I calculated the density of states near the Fermi level, density and volume per atom of 9 crystals of space group Pmn2_1 with PBEsol, using VASP, and put the results in the table below. I didn't compute the mean atomic mass. It is simply worked out from the formula.

\begin{tabular}{lrrrr}
\hline
crystal & DOS within 0.2 eV of the Fermi level (states/eV per atom) & mean atomic mass (u) & density (g/cm³) & volume per atom (Å³) \\
\hline
ZrNiGe2 & 0.4 & 74 & 7.750 & 15.81 \\
VNiSiGe & 0.5 & 53 & 6.909 & 12.64 \\
NbSO & 0.5 & 47 & 5.066 & 15.40 \\
MnFeP2 & 0.6 & 43 & 6.497 & 11.04 \\
InNi2Bi & 0.6 & 110 & 10.817 & 16.93 \\
VWN2 & 0.6 & 66 & 9.788 & 11.15 \\
NiPdB2 & 0.4 & 47 & 8.561 & 9.06 \\
CrCS & 0.6 & 32 & 4.950 & 10.74 \\
Ru2SiGe & 0.7 & 76 & 9.058 & 13.88 \\
\hline
\end{tabular}

- I see a tendency for a higher mean atomic mass to come with a higher density, with a few entries that don't follow it.
- It doesn't hold for every pair. For VNiSiGe I get a mean atomic mass of 53 u and a density of 6.909 g/cm³, for NiPdB2 a mean atomic mass of 47 u and a density of 8.561 g/cm³, so VNiSiGe has the higher mean atomic mass but its density is lower.
- I would explain the lower density of VNiSiGe by the space its atoms need. The volume per atom is 12.64 Å³, compared with 9.06 Å³ in NiPdB2, which outweighs the heavier atoms.